**Point defects in crystals that contain selenium compared by distance to the site's neighbours and change in volume per atom**

The table below lists the distance to the site's neighbours and change in volume per atom of 13 point defects in crystals that contain selenium. I calculate all values with PBE+D3(BJ) in the unnamed code.

```
crystal,crystal structure,defect,mean distance to neighbours (Å),change in volume (%)
Ga3InTeSe3,P3m1,16.7% Bi,2.826,2.067
Sb4Te3Se3,C2/m,16.7% Cl,2.927,1.698
Ti4Se7S,Pm,"P-doped, cell of 48 atoms",2.411,0.501
Sn3Se2S4,P-3m1,"As-doped, cell of 36 atoms",2.714,-0.148
Ga2In2Se3S,P3m1,16.7% As,2.392,-0.526
NbMoSe4,Pmma,"As-doped, cell of 24 atoms",2.589,-0.582
WSeS,P3m1,8.33% As,2.546,-0.699
Zr3Se4S2,R3,"As-doped, cell of 36 atoms",2.651,-0.822
Hf2Se3S,P3m1,"As-doped, cell of 24 atoms",2.650,-1.062
Ga3InTe2Se2,P3m1,"Cd-doped, cell of 32 atoms",2.635,-1.222
Hf2TeSe2S,P3m1,"P-doped, cell of 24 atoms",2.535,-1.228
Al4TeSeS2,P3m1,"Zn-doped, cell of 32 atoms",2.617,-1.320
AlInSe2,Cm,16.7% Zn,2.701,-5.890
```

Sorting by distance to the site's neighbours does not bring the change in volume per atom into any clear order in this set. Of all the crystals here, Sb4Te3Se3 with 16.7% Cl comes out with the largest distance to the site's neighbours (2.927 Å), while Ga2In2Se3S with 16.7% As has the smallest (2.392 Å).